## Computed density and volume per atom across crystals of space group I4/m that contain molybdenum

For 12 crystals of space group I4/m that contain molybdenum, the table gives density and volume per atom. The values come from PET-OMat-S calculations that I run in UPET. Unlike the other columns, the mean atomic mass follows directly from the formula.

| crystal | density (g/cm³) | volume per atom (Å³) | mean atomic mass (u) |
|---|---|---|---|
| Ni4Mo | 9.5 | 11.6 | 66 |
| Sr2MgMoO6 | 5.1 | 12.7 | 39 |
| Li4MoO4 | 3.3 | 10.6 | 21 |
| MoO2 | 4.7 | 15.0 | 43 |
| MgMoPb2O6 | 8.1 | 13.0 | 63 |
| TiMo4 | 9.1 | 15.8 | 86 |
| Sr2TiMoO6 | 5.4 | 12.7 | 42 |
| Cu4Mo | 9.1 | 12.8 | 70 |
| Sr2CdMoS6 | 4.2 | 22.9 | 58 |
| Pt4Mo | 18.8 | 15.5 | 175 |
| WMo4 | 11.9 | 15.9 | 114 |
| Mo5As4 | 8.4 | 17.2 | 87 |

Crystals with a higher density mostly have a higher mean atomic mass as well, though not without exception. Compare Ni4Mo with Mo5As4. The density is 9.5 g/cm³ for Ni4Mo and 8.4 g/cm³ for Mo5As4. The mean atomic mass is 66 u and 87 u. So Ni4Mo has the higher density and yet the lower mean atomic mass. The lower density of Mo5As4 comes from the room its atoms take up. They occupy 17.2 Å³ each, while those of Ni4Mo occupy 11.6 Å³, and this more than offsets the heavier atoms of Mo5As4. Sr2MgMoO6 and Sr2CdMoS6 break the trend too: Sr2MgMoO6 has the higher density (5.1 g/cm³ against 4.2 g/cm³), yet its mean atomic mass of 39 u is lower than the 58 u of Sr2CdMoS6. Density is mean atomic mass over volume per atom, so Sr2CdMoS6 ends up less dense than Sr2MgMoO6 despite its heavier atoms. Its volume per atom is 22.9 Å³, against 12.7 Å³ for Sr2MgMoO6. The density ranges from 3.3 g/cm³ for Li4MoO4 up to 18.8 g/cm³ for Pt4Mo.